Net spin moments per atom of crystals that contain nickel from calculation

For 9 crystals that contain nickel, the net spin moments per atom listed here were calculated with PBE, using CP2K 2026.2. Prior to the calculations, PBEsol was used to relax the crystal structures. Unlike the other columns, the mean atomic mass comes from the formula, not from the calculations. These calculations leave open whether all of the crystals can be made. Some of them exist only on paper.

```
crystal        structure  net moment per atom (μB)  mean atomic mass (u)
FeNi3B4               Cm                     0.080                 34.40
Sr2NiTeO6           C2/m                     0.200                 45.75
Fe3Ni3C2              C2                     0.827                 45.95
MnFeCo2Ni4          Pmm2                     1.379                 57.93
Ba2NiWO6           Fm-3m                     0.200                 61.32
GaNi3         Cu3Au type                     0.199                 61.45
ZrHfCoNi3Si4          P2                     0.097                 61.71
V2NiPtSi2            R3m                     0.333                 68.64
Ni2Pd               Immm                     0.573                 74.60
```

Of the crystals listed, MnFeCo2Ni4 has the largest net spin moment per atom, 1.379 μB, and FeNi3B4 the smallest, 0.080 μB. In this table the net spin moment per atom and the mean atomic mass show no clear relation. On average, the net spin moment per atom is 0.762 μB for the 3 crystals that contain iron, against 0.267 μB for the rest.